This section collects change in volume per atom, distance to the site's neighbours and maximum gap near the Fermi level for 7 silicon-doped crystals. The values are results of rev-vdW-DF2 calculations carried out with VASP 6.6.1.

| crystal | crystal structure | defect | change in volume (%) | mean distance to neighbours (Å) | max. gap near the Fermi level (eV) |
|---|---|---|---|---|---|
| GeBi2Te4 | R3m | Si-doped, cell of 28 atoms | −2.4 | 2.9917 | 0.3 |
| BiBr3 | C2/m | Si-doped, cell of 32 atoms | −2.4 | 2.5955 | 1.3 |
| SnSe2 | CdI2 type | Si-doped, cell of 27 atoms | −1.9 | 2.5351 | 0.3 |
| GaBP2 | R3m | Si-doped, cell of 28 atoms | −1.4 | 2.2293 | 0.5 |
| Sb2S3 | Pnma | Si-doped, cell of 40 atoms | −0.6 | 2.6954 | 0.6 |
| C | P6_3/mmc | Si-doped, cell of 36 atoms | 1.9 | 1.7451 | 0.2 |
| BN | P-6m2 | Si-doped, +1% biaxial strain in the (0001) plane, cell of 36 atoms | 4.8 | 1.7047 | 1.8 |

When the crystals are compared pairwise, the one with the larger distance to the site's neighbours mostly has the smaller change in volume per atom. Not every pair follows the rule. For Si-doped Sb2S3 the distance to the site's neighbours is 2.6954 Å and for Si-doped SnSe2 it is 2.5351 Å, yet the change in volume per atom of Si-doped Sb2S3 (−0.6 %) is larger than that of Si-doped SnSe2 (−1.9 %).